**Overview of the maximum zone-centre phonon frequency without LO shift and Young's modulus of crystals that contain oxygen**

I computed the maximum zone-centre phonon frequency without LO shift and Young's modulus of 16 crystals that contain oxygen at the MACE-MPA-0+D3(BJ) level with MACE, and the table below summarizes the values.

```
crystal	structure	max. phonon at Γ, no LO shift (cm⁻¹)	Young's modulus (GPa)
Li2NbBiO6	R-3	730.3	175.56
GeSb2O5	Cmc2_1	800.7	72.28
ScGa3O6	R3	655.1	205.69
La2TiPbO6	R-3	631.2	98.95
TiSiO4	Cmmm	853.0	395.04
BaZrAl2O6	P4/mmm	851.0	289.34
CaZrAl2O6	P4/mmm	842.6	335.74
SrZrAl2O6	P4/mmm	843.6	326.59
Ba2TiPbO6	P4/mmm	669.7	197.38
Li2NbVO6	R-3	843.2	221.72
Cs2TaNbO6	P4/mmm	685.6	270.24
Ba3ZrSn2O9	Cmmm	708.2	214.89
Zn2AlGa3O8	R-3m	679.0	204.65
YScCO	P6_3mc	560.6	141.97
GdAlGa2O6	Cm	802.9	158.29
ScInCu2O4	P2/m	639.6	98.64
```

There is a general tendency for the Young's modulus to be higher when the maximum zone-centre phonon frequency without LO shift is higher. The tendency does not hold for GeSb2O5 and ScGa3O6. The maximum zone-centre phonon frequency without LO shift of GeSb2O5 is higher (800.7 cm⁻¹, against 655.1 cm⁻¹ for ScGa3O6). Its Young's modulus is lower (72.28 GPa, against 205.69 GPa). Averaged over the 3 crystals that contain scandium, the maximum zone-centre phonon frequency without LO shift is 618.4 cm⁻¹. For the remaining crystals, the mean is 764.7 cm⁻¹.